# Computed values for point defects in crystals that contain silicon: outward shift of the neighbours, maximum shift of a host atom and defect formation energy

For 9 point defects in crystals that contain silicon, the outward shift of the neighbours, maximum shift of a host atom and defect formation energy were calculated with PBE, using GPAW, and are collected in the table below.

| crystal | crystal structure | defect | mean outward shift of neighbours (Å) | max. shift of a host atom (Å) | defect formation energy (eV) |
|---|---|---|---|---|---|
| Si2Ge5Sn | P3m1 | Si vacancy (next to 1 Ge and 3 Sn), cell of 31 atoms | -0.22 | 0.301 | 1.14 |
| SiGe2Pb3 | P3m1 | Ge-on-Pb antisite (next to 1 Ge and 3 Si), cell of 24 atoms | -0.19 | 0.222 | -0.20 |
| Si2Ge4SnPb | I-4 | Pb vacancy, cell of 31 atoms | -0.17 | 0.198 | 2.02 |
| Si5Ge | P3m1 | Ge vacancy, cell of 23 atoms | -0.15 | 0.178 | 3.21 |
| Si7Sn | P-4m2 | Si vacancy (site 3 of 4), cell of 31 atoms | -0.13 | 0.165 | 3.40 |
| TaSi3C4 | P3m1 | C vacancy (site 2 of 4), cell of 31 atoms | -0.09 | 0.332 | 2.07 |
| SiGe2Sn | Cm | Si-on-Ge antisite (site 4 of 4), cell of 32 atoms | -0.05 | 0.048 | 0.09 |
| TiSi | Cmmm | Si vacancy, cell of 31 atoms | -0.02 | 0.063 | 0.83 |
| Si7Ge5 | P3m1 | Ge-on-Si antisite (site 4 of 7), cell of 48 atoms | 0.04 | 0.047 | -0.07 |

The outward shift of the neighbours mostly runs against the maximum shift of a host atom: crystals with a larger maximum shift of a host atom generally show a smaller outward shift of the neighbours. Compare the C vacancy in TaSi3C4 with the Pb vacancy in Si2Ge4SnPb: the maximum shift of a host atom is larger for the C vacancy in TaSi3C4 (0.332 Å) than for the Pb vacancy in Si2Ge4SnPb (0.198 Å), while the outward shift of the neighbours of the C vacancy in TaSi3C4 (-0.09 Å) is larger than that of the Pb vacancy in Si2Ge4SnPb (-0.17 Å). This is an exception to the tendency. No crystal in the table has an outward shift of the neighbours above that of the Ge-on-Si antisite in Si7Ge5, which is 0.04 Å, and none has one below that of the Si vacancy in Si2Ge5Sn, which is -0.22 Å. The energies are for neutral defects, where atoms are exchanged with the pure elements.